Results for films with (001) faces: density of states near the Fermi level and work function

The values in this table come from RPBE calculations in Quantum ESPRESSO and cover the density of states near the Fermi level and work function of 6 films with (001) faces. A relaxation with PBEsol precedes these calculations and supplies the crystal structures.

| crystal | crystal structure | film | DOS within 0.2 eV of the Fermi level (states/eV per atom) | work function (eV) |
|---|---|---|---|---|
| Pt(001) | fcc | 17.6 Å | 1.84 | 5.504 |
| Ta2C(001) | Pbcn | 10.7 Å | 0.50 | 3.445 |
| PtSi(001) | Pnma | 8.9 Å | 0.43 | 4.714 |
| TiN(001) | rock salt | 16.8 Å | 0.42 | 2.700 |
| NiSi(001) | Pnma | 11.0 Å | 0.38 | 4.283 |
| Ti3CN2(001) | I4/mmm | 6.4 Å | 0.33 | 2.684 |

Ti3CN2(001) marks the lower end of the work function values with 2.684 eV, and Pt(001) the upper end with 5.504 eV. In general, the density of states near the Fermi level rises with the work function, although not in every case. PtSi(001) departs from this tendency: its work function is larger than that of Ta2C(001) (4.714 eV against 3.445 eV), yet its density of states near the Fermi level is lower (0.43 states/eV per atom against 0.50 states/eV per atom).